Band gaps of crystals that contain sulfur from calculation

Calculations with GAM in VASP supply the band gaps of the 6 crystals that contain sulfur gathered in the following table. The structures used here had been relaxed beforehand with HSE06+D3. The mean atomic mass is given by the chemical formula alone and was not calculated.

| crystal | band gap (eV) | mean atomic mass (u) |
|---|---|---|
| Bi6Te3Se4S2 (Cm) | 1.09 | 134.45 |
| Bi6Te3Se2S4 (Cm) | 1.28 | 128.19 |
| Bi6Te3SeS5 (Cm) | 1.37 | 125.06 |
| Bi2TeS2 (R-3m) | 1.45 | 121.94 |
| HfS2 (CdI2 type) | 1.38 | 80.87 |
| H2C10SO2F4 (P-1) | 2.87 | 13.80 |

With 2.87 eV, H2C10SO2F4 has the largest band gap in the table, and Bi6Te3Se4S2 has the smallest, at 1.09 eV. As a rule, the mean atomic mass tends to be lower where the band gap is larger. One exception is Bi2TeS2: its band gap is larger than that of HfS2 (1.45 eV against 1.38 eV), yet its mean atomic mass, 121.94 u, is higher than that of HfS2, 80.87 u. Splitting the table, the 3 crystals that contain selenium average 1.25 eV in band gap, and the rest 1.90 eV.